## The band gaps of crystals of space group C2 that contain sulfur

Using VASP 6.6.1 at the LDA level, the band gaps were worked out for 6 crystals of space group C2 that contain sulfur, as the table shows. The calculations started from structures that had already been relaxed with r2SCAN. Unlike the other columns, the mean atomic mass required no calculation beyond the formula.

| crystal | band gap (eV) | mean atomic mass (u) |
|---|---|---|
| GaIn3Cd2S8 | 0.8 | 64 |
| KInP2S7 | 2.0 | 40 |
| Ga3InCd2S8 | 0.9 | 58 |
| Li2In4Bi2SeS3 | 0.0 | 89 |
| Cu2B2SeS3 | 1.5 | 40 |
| Li2In4Bi2Se3S | 0.0 | 97 |

The 3 crystals that contain selenium had a mean band gap of 0.5 eV, the rest one of 1.2 eV. Broadly, the crystals with the larger band gaps were those with the lower mean atomic masses.